The table below lists the calculated minimum direct gap and effective hole mass of 8 crystals of space group P-4m2, obtained with PBEsol in VASP. Structural relaxation was not part of these runs: it had been done before with PBE.

```
crystal       minimum direct gap (eV)  hole mass (mₑ)
Cs2Ge2Br3Cl3                     0.80           0.086
Al6BiSb5                         0.89           0.132
Cs2Pb2Br3Cl3                     1.85           0.189
Zr3GeO8                          0.96           1.358
YTaO4                            2.74           1.398
YNbO4                            2.06           1.493
LuTaO4                           2.80           1.512
LaTaO4                           2.64           6.293
```

The minimum direct gap ranges from 0.80 eV for Cs2Ge2Br3Cl3 up to 2.80 eV for LuTaO4. As a rule, though not without exceptions, a larger minimum direct gap goes together with a larger effective hole mass in this table. Against the tendency, Cs2Pb2Br3Cl3 combines a larger minimum direct gap than Zr3GeO8 (1.85 eV against 0.96 eV) with an effective hole mass that is smaller (0.189 mₑ against 1.358 mₑ). Averaged over the 3 crystals that contain tantalum, the minimum direct gap comes to 2.73 eV, compared with 1.31 eV for the rest.